**Crystals that contain bismuth: band gap, effective hole mass and effective electron mass**

The 8 crystals that contain bismuth in the table below were treated with WC in GPAW 26.7.0, and their calculated band gap, effective hole mass and effective electron mass are listed. Structural relaxation had been performed separately, using PBE, before the properties were calculated.

| crystal | structure | band gap (eV) | hole mass (mₑ) | electron mass (mₑ) |
|---|---|---|---|---|
| Ga6BiPO14 | R3m | 0.9 | 4.136 | 0.50 |
| LiZrTiBiO6 | Cm | 2.9 | 1.785 | 2.27 |
| LiBiO2 | P6_3/mmc | 0.6 | 1.715 | 0.40 |
| Bi2TeS2 | I4_1md | 1.3 | 1.501 | 0.89 |
| BiVO4 | I4_1/amd | 2.6 | 0.858 | 1.18 |
| BiSbO4 | Cmmm | 0.8 | 0.694 | 0.37 |
| NbBiO4 | Cmmm | 1.4 | 0.371 | 0.55 |
| BiSbTe2Se | Cm | 0.3 | 0.260 | 0.11 |

Broadly speaking, the band gap follows the effective electron mass: where one is larger, the other is usually larger. LiBiO2 and BiSbO4 depart from this pattern: with 0.40 mₑ against 0.37 mₑ, LiBiO2 has the larger effective electron mass, yet its band gap of 0.6 eV is smaller than the 0.8 eV found for BiSbO4. LiZrTiBiO6 shows the largest band gap (2.9 eV) and BiSbTe2Se the smallest (0.3 eV).